Each of the 12 crystals that contain gold in the table has its shear modulus, Debye temperature and bulk modulus listed, as calculated with PET-OMat-S in UPET.

| crystal | structure | shear modulus (GPa) | elastic Debye temperature (K) | bulk modulus (GPa) |
|---|---|---|---|---|
| InAgAu | half-Heusler | 1 | 29.00 | 62 |
| In2AuSb3 | Cc | 4 | 81.12 | 40 |
| AgAuSn2 | P-3m1 | 14 | 142.60 | 63 |
| In6NiCu2Ag3Au3 | R3 | 15 | 154.92 | 77 |
| ZrInCoAu | P4mm | 18 | 169.19 | 95 |
| CuAuPd4Sn2 | Pmmm | 36 | 232.69 | 129 |
| NiCu2AuSn2 | I4mm | 33 | 236.98 | 101 |
| NiAuPd2 | P3m1 | 42 | 245.83 | 161 |
| ThAl2Au2 | P4/nmm | 49 | 256.32 | 113 |
| Ni3Au | Pmmm | 56 | 307.35 | 179 |
| AlFeAu2O4 | R-3m | 76 | 411.85 | 142 |
| FeAuB8 | C2/m | 104 | 641.95 | 186 |

- In most pairs, the crystal with the higher shear modulus also has the higher bulk modulus.
- An exception appears with In2AuSb3 (shear modulus 4 GPa, bulk modulus 40 GPa) and InAgAu (shear modulus 1 GPa, bulk modulus 62 GPa): the crystal with the higher shear modulus, In2AuSb3, has the lower bulk modulus.
- The 4 crystals that contain indium have a mean bulk modulus of 68 GPa. The others average 134 GPa.